## Computed band gap and effective hole mass for a set of crystals that contain indium

Calculations with AM05 in SIESTA supply the band gap and effective hole mass of the 10 crystals that contain indium gathered in the following table. Before these calculations, the structures were relaxed with another method, r2SCAN. Mean atomic masses are taken from the formula rather than from the calculations.

```
crystal     structure  band gap (eV)  hole mass (mₑ)  mean atomic mass (u)
GaIn2AsP2          Cc            0.6            0.12                 72.71
Ba3In2O6       I4/mmm            1.0            1.17                 67.06
In2Sn3O6       I4/mmm            0.3            0.56                 61.98
AlInAg2Te4        I-4            0.7            0.20                108.49
Ga2InAsP2          Cc            1.0            0.16                 65.19
In2Ge3O6       I4/mmm            0.6            1.06                 49.41
AlGa2InO6          R3            2.6            1.59                 37.72
In2Pb3O6       I4/mmm            1.3            1.25                 86.11
GaIn5As2P4         P1            0.5            0.10                 76.46
In3AsP2            Cc            0.4            0.08                 80.22
```

A larger effective hole mass is, for the most part, accompanied by a larger band gap. Against this tendency, In2Sn3O6 has a larger effective hole mass than GaIn2AsP2 (0.56 mₑ against 0.12 mₑ) but a smaller band gap (0.3 eV against 0.6 eV).